The following table reports calculated gap between filled and empty levels and outward shift of the neighbours for 7 point defects in crystals that contain tungsten. The calculations were made with r2SCAN+D3(BJ)-ATM, and the unnamed code was used throughout.

```
crystal     crystal structure                                            defect  gap between filled and empty levels (eV)  mean outward shift of neighbours (Å)
Sr2MgWO6                 I4/m                      Mg vacancy, cell of 39 atoms                                     0.000                                   0.1
W2Mo2TeS7                P3m1  Mo-on-W antisite (next to 6 S), cell of 36 atoms                                     0.051                                   0.0
WMo3S8                   Pmm2         S vacancy (site 1 of 4), cell of 23 atoms                                     0.346                                   0.0
W2Mo2TeSe7               P3m1        Se vacancy (site 5 of 7), cell of 35 atoms                                     0.617                                  −0.1
WSeS                        –               Se vacancy, sheet, cell of 35 atoms                                     1.347                                   0.0
WMo3Se8                 P-6m2        Se vacancy (site 4 of 4), cell of 47 atoms                                     0.307                                   0.0
W3MoS8                  P-6m2         S vacancy (site 1 of 4), cell of 47 atoms                                     0.526                                   0.0
```

Crystals with a larger gap between filled and empty levels tend, on the whole, to have a smaller outward shift of the neighbours. An exception is found in the Se vacancy in WSeS and the Se vacancy in W2Mo2TeSe7. The gap between filled and empty levels of the Se vacancy in WSeS is larger (1.347 eV against 0.617 eV), but its outward shift of the neighbours, at 0.0 Å, is larger than that of the Se vacancy in W2Mo2TeSe7, at −0.1 Å. Of the crystals in the table, the Se vacancy in WSeS has the largest gap between filled and empty levels, at 1.347 eV, and the Mg vacancy in Sr2MgWO6 the smallest, at 0.000 eV.